Density and band gap of crystals of space group P4/mmm that contain oxygen

Below are the density and band gap for 8 crystals of space group P4/mmm that contain oxygen. I computed every value with MS2 in VASP 6.6.1.

```
crystal    density (g/cm³)  band gap (eV)
Ba2TiSnO6            6.656            2.2
TaInSn2O6            7.692            1.6
Sr2TiSnO6            5.714            3.3
TaRuPb2O6           10.210            0.0
TiNbPb2O6            8.475            0.0
BaSrSeO              4.880            2.0
BaSn2PbO6            8.192            1.7
SrCaHf2O6            7.078            4.0
```

The density runs from 4.880 g/cm³ for BaSrSeO up to 10.210 g/cm³ for TaRuPb2O6. I see a tendency for the density to be lower where the band gap is larger. SrCaHf2O6 and BaSrSeO do not fit the trend: band gap 4.0 eV against 2.0 eV, yet density 7.078 g/cm³ against 4.880 g/cm³, so the density of SrCaHf2O6 is higher. Averaged over the 3 crystals that contain lead, the density is 8.959 g/cm³. For the rest it is 6.404 g/cm³.